Using tblite 0.8.0, we computed the distance to the site's neighbours and gap between filled and empty levels of 7 tin-doped crystals that contain germanium at the GFN1-xTB level. The results are listed in the table.

```
crystal  crystal structure                      defect  mean distance to neighbours (Å)  gap between filled and empty levels (eV)
Ge                P6_3/mmc  Sn-doped, cell of 36 atoms                           2.6616                                       0.0
Si3Ge4                 R3m  Sn-doped, cell of 42 atoms                           2.6447                                       0.3
Si5GeN8               R-3m  Sn-doped, cell of 28 atoms                           2.0966                                       1.9
SiGe           zinc blende  Sn-doped, cell of 32 atoms                           2.6262                                       0.2
Si2Ge                   Cm  Sn-doped, cell of 24 atoms                           2.6221                                       0.2
GeC7                 P-43m  Sn-doped, cell of 64 atoms                           1.9160                                       4.3
SiGe2                 C2/m  Sn-doped, cell of 24 atoms                           2.6367                                       0.1
```

Values of the distance to the site's neighbours span the interval between 1.9160 Å, found for Sn-doped GeC7, and 2.6616 Å, found for Sn-doped Ge. In general, the distance to the site's neighbours decreases as the gap between filled and empty levels increases, so that a larger gap between filled and empty levels mostly goes with a smaller distance to the site's neighbours. Comparing Sn-doped Si3Ge4 and Sn-doped SiGe shows a deviation from this behaviour, since Sn-doped Si3Ge4 combines a larger gap between filled and empty levels (0.3 eV against 0.2 eV) with a distance to the site's neighbours that is larger (2.6447 Å against 2.6262 Å).